**Densities of states near the Fermi level across crystals that contain gallium**

Using LDA as implemented in Quantum ESPRESSO 7.5, we obtain the densities of states near the Fermi level of 12 crystals that contain gallium, shown in the table. We use crystal structures that were previously relaxed with PBE. Unlike the other columns, the mean atomic mass comes directly from the formula rather than from the calculations.

| crystal | structure | DOS within 0.2 eV of the Fermi level (states/eV per atom) | mean atomic mass (u) |
|---|---|---|---|
| GaIn4Sb4As | R3m | 0.050 | 109 |
| Ga2InBAs4 | P3m1 | 0.075 | 71 |
| Ga4As3N | R3m | 0.087 | 65 |
| AlGaAsN | P3m1 | 0.143 | 46 |
| AlGa3AsN3 | P3m1 | 0.160 | 44 |
| GaTe | NiAs type | 0.303 | 99 |
| GaSe | NiAs type | 0.322 | 74 |
| Y2GaIn2As | Amm2 | 0.373 | 92 |
| Ga2Pt | antifluorite | 0.446 | 112 |
| GaMo3 | Pm-3n | 0.459 | 89 |
| MnGa | P4/mmm | 0.513 | 62 |
| GaFe3 | Fm-3m | 0.925 | 59 |

The density of states near the Fermi level ranges from 0.050 states/eV per atom for GaIn4Sb4As to 0.925 states/eV per atom for GaFe3. No consistent trend links the density of states near the Fermi level to the mean atomic mass among the crystals listed.